On the effective hole mass and minimum direct gap of crystals of two elements

The following table gives calculated values of the effective hole mass and minimum direct gap for 14 crystals of two elements. All calculations were carried out with r2SCAN in VASP 6.6.1. The calculations started from structures that had already been relaxed with PBEsol.

| crystal | structure | hole mass (mₑ) | minimum direct gap (eV) |
|---|---|---|---|
| SiO2 | Fddd | 2.4 | 6.308 |
| CdF2 | rutile | 2.4 | 3.531 |
| SiO2 | P4_12_12 | 1.8 | 6.214 |
| WS3 | P2_1/c | 1.5 | 1.093 |
| Ta2S5 | Pmmn | 1.4 | 1.370 |
| Ga2O3 | R-3c | 1.4 | 3.683 |
| Sc2O3 | R3m | 1.0 | 4.090 |
| Sc2O3 | P-3m1 | 0.8 | 4.485 |
| BaTe | rock salt | 0.4 | 2.212 |
| ZnSe | wurtzite | 0.3 | 2.007 |
| Si9Ge | I-4m2 | 0.2 | 0.712 |
| Si7Ge5 | Pmm2 | 0.2 | 0.678 |
| Si5Ge7 | Cm | 0.2 | 0.456 |
| Si3Ge7 | Imm2 | 0.1 | 1.087 |

For the 4 crystals that contain germanium, the mean effective hole mass was 0.2 mₑ. For the rest of the table it was 1.3 mₑ. The effective hole mass and the minimum direct gap went largely together: a larger effective hole mass usually came with a larger minimum direct gap. One exception was WS3: its effective hole mass was larger than that of Sc2O3 (P-3m1) (1.5 mₑ against 0.8 mₑ), yet its minimum direct gap, 1.093 eV, was smaller than the 4.485 eV of Sc2O3 (P-3m1).